Using VASP with G0W0@PBE, the band gaps were calculated for 17 crystals of space group P3m1 that contain selenium. The table below shows what came out. These calculations did not relax the structures themselves. The structures had already been relaxed with PBE. The column with the mean atomic mass is different from the others, because it depends only on the formula and not on any calculation.

```
crystal,mean atomic mass (u),band gap (eV)
Mg4Te3Se,69.87,3.153
Mg3TeSeS,51.92,2.659
MgZnSe2,61.91,2.657
Ca2Zn2SeS3,48.26,2.637
Mg4TeSeS2,45.99,2.623
BeCd2SeS2,62.82,2.398
MgCd2SeS2,65.37,2.320
Zn2Cd2SeS3,66.34,1.906
LiGaSeS,46.92,1.666
AgBiSe2,118.70,1.517
Zn3CdSe2S2,66.33,1.515
CdPbSe2,119.39,1.461
ZnPbSeS,95.90,1.410
YAgSe2,88.68,1.398
Zn2TeSe,84.33,1.212
CdPbTeSe,131.55,1.174
ZnCd2Te2Se,104.06,0.959
```

The crystal with the largest band gap is Mg4Te3Se (3.153 eV), and the one with the smallest band gap is ZnCd2Te2Se (0.959 eV). As a rule, crystals with a higher mean atomic mass have a smaller band gap, though the rule does not hold in every case. We can see an exception when we compare Mg4Te3Se with LiGaSeS. Mg4Te3Se has the higher mean atomic mass (69.87 u against 46.92 u), and yet its band gap of 3.153 eV is larger than the 1.666 eV of LiGaSeS. It helps to compare groups. Among the 5 crystals that contain magnesium, the band gap averages 2.682 eV, whereas the remaining crystals average 1.604 eV.